Here are 11 crystals that contain aluminium with their maximum zone-centre phonon frequency without LO shift and bulk modulus. Every value comes from a PET-MAD-S 1.6+D3(BJ) calculation in UPET 0.3.1.

```
crystal,structure,"max. phonon at Γ, no LO shift (cm⁻¹)",bulk modulus (GPa)
Al4N3F3,C2,860.71,147
YAlN2,R-3m,681.44,192
YAlN2,P4/mmm,628.47,181
Al2In2BAs5,Cm,582.90,70
Al5As3P2,I-4m2,460.21,74
AlGa4P5,I-4,432.53,82
AlGa2In3Se3S3,Cm,371.19,33
AlGa3TlAs5,R3m,370.75,62
AlGaIn4As6,Cm,343.35,61
NbAlAs2Br2,Pm,319.91,27
InAlSb2,P-4m2,312.76,48
```

Sort by bulk modulus and the maximum zone-centre phonon frequency without LO shift mostly climbs along, though a few crystals step out of line. AlGa4P5 breaks this: its bulk modulus is higher than that of Al2In2BAs5, 82 GPa against 70 GPa, yet its maximum zone-centre phonon frequency without LO shift is lower, 432.53 cm⁻¹ against 582.90 cm⁻¹. A further case that does not fit is AlGaIn4As6 against AlGa2In3Se3S3. Here AlGaIn4As6 has the higher bulk modulus, 61 GPa to 33 GPa, but its maximum zone-centre phonon frequency without LO shift is lower, 343.35 cm⁻¹ to 371.19 cm⁻¹. The 3 crystals that contain nitrogen have a mean maximum zone-centre phonon frequency without LO shift of 723.54 cm⁻¹. For the others it is 399.20 cm⁻¹. The maximum zone-centre phonon frequency without LO shift spans from InAlSb2, at 312.76 cm⁻¹, to Al4N3F3, at 860.71 cm⁻¹.